## Films that contain gallium: electron affinity, band gap and ionisation energy

Values of electron affinity, band gap and ionisation energy for 12 films that contain gallium are given below. They were computed with GPAW 26.7.0 using r2SCAN. The calculations use structures previously relaxed with LDA.

```
crystal          crystal structure                     film  electron affinity (eV)  band gap (eV)  ionisation energy (eV)
Ga3InO6(100)                     –  12 Å, In at the surface                    3.96          2.886                    6.85
Ga3In2N5(110)                    –   8 Å, In at the surface                    4.39          0.283                    4.68
Ga2O3(100)                       –  12 Å, Ga at the surface                    4.23          3.112                    7.34
GaAlAs2(010)                    Cm                    6.0 Å                    4.46          1.165                    5.62
AlGa3O6(100)                     –  12 Å, Al at the surface                    3.51          3.512                    7.02
GaCuSe2(110)                 I-42d                    7.8 Å                    3.75          1.494                    5.24
GaN(110)                         –   8 Å, Ga at the surface                    3.85          2.111                    5.96
Ga3AlAs4(010)                   Cm                    9.9 Å                    3.83          1.637                    5.47
Ga3SbAsP(11-20)               P3m1                    6.0 Å                    4.84          0.364                    5.20
Ga3AsP2(100)                 I-4m2                    7.7 Å                    4.10          1.315                    5.42
GaAs(110)                     Pa-3                   12.2 Å                    4.33          0.478                    4.81
GaInBiAs(11-20)               P3m1                    4.3 Å                    3.49          1.623                    5.11
```

Electron affinity: maximum 4.84 eV for Ga3SbAsP(11-20), minimum 3.49 eV for GaInBiAs(11-20). A larger band gap mostly goes with a smaller electron affinity. One exception: band gap is 3.112 eV for Ga2O3(100) and 1.494 eV for GaCuSe2(110), while electron affinity is 4.23 eV for Ga2O3(100) and 3.75 eV for GaCuSe2(110), so the electron affinity of Ga2O3(100) is larger despite its larger band gap.